## Table of minimum direct gaps for crystals that contain iodine

For 9 crystals that contain iodine I calculated the minimum direct gaps with GLLB-SC, using GPAW. The results are in the table below. The crystal structures were relaxed with PBEsol before these calculations. Mean atomic masses are not from the calculations but from the formulas.

| crystal | mean atomic mass (u) | minimum direct gap (eV) |
|---|---|---|
| CsPbI3 (Amm2) | 144 | 2.402 |
| SrIF (P4/nmm) | 78 | 7.230 |
| BaHI (P4/nmm) | 88 | 4.708 |
| LiI (CsCl type) | 67 | 4.307 |
| PdPtI4 (Pc) | 135 | 1.200 |
| Ag2HgI4 (I-4) | 132 | 2.205 |
| BaI2 (Pnma) | 130 | 5.548 |
| AgI (rock salt) | 117 | 2.969 |
| NaI (rock salt) | 75 | 6.750 |

- Minimum direct gap ranges from 1.200 eV for PdPtI4 up to 7.230 eV for SrIF.
- On the whole, minimum direct gap falls as mean atomic mass rises in this table, with some exceptions.
- SrIF does not fit the trend. Compared with LiI, its mean atomic mass is higher (78 u against 67 u), while its minimum direct gap is larger (7.230 eV against 4.307 eV).
- Ag2HgI4 and BaI2 are close in mean atomic mass, at 132 u and 130 u, yet their minimum direct gaps are 2.205 eV and 5.548 eV.